# Calculated density, volume per atom and band gap of crystals of space group Cm that contain oxygen

Table contents: density, volume per atom and band gap of 8 crystals of space group Cm that contain oxygen, from PBE+D3 calculations performed with SIESTA 5.4.2.

\begin{tabular}{lrrr}
\hline
crystal & density (g/cm³) & volume per atom (Å³) & band gap (eV) \\
\hline
Mg2ZnCd3O6 & 5.3 & 14.30 & 0.692 \\
MgZnCdO3 & 5.1 & 13.52 & 0.877 \\
MgCd2O3 & 5.4 & 15.10 & 0.489 \\
Na4SiGeO6 & 3.0 & 13.54 & 3.275 \\
Zn2CdO3 & 5.9 & 13.58 & 0.368 \\
MgZn2CdO4 & 5.2 & 13.28 & 0.821 \\
MgZn2O3 & 4.6 & 12.16 & 1.564 \\
Al2GaInSiO8 & 4.7 & 10.65 & 2.279 \\
\hline
\end{tabular}

Among the listed crystals, band gap is largest for Na4SiGeO6 (3.275 eV) and smallest for Zn2CdO3 (0.368 eV). The data show a general trend of band gap falling with increasing density. Al2GaInSiO8 deviates from this trend: its density (4.7 g/cm³) exceeds that of MgZn2O3 (4.6 g/cm³), yet its band gap (2.279 eV) is larger than that of MgZn2O3 (1.564 eV).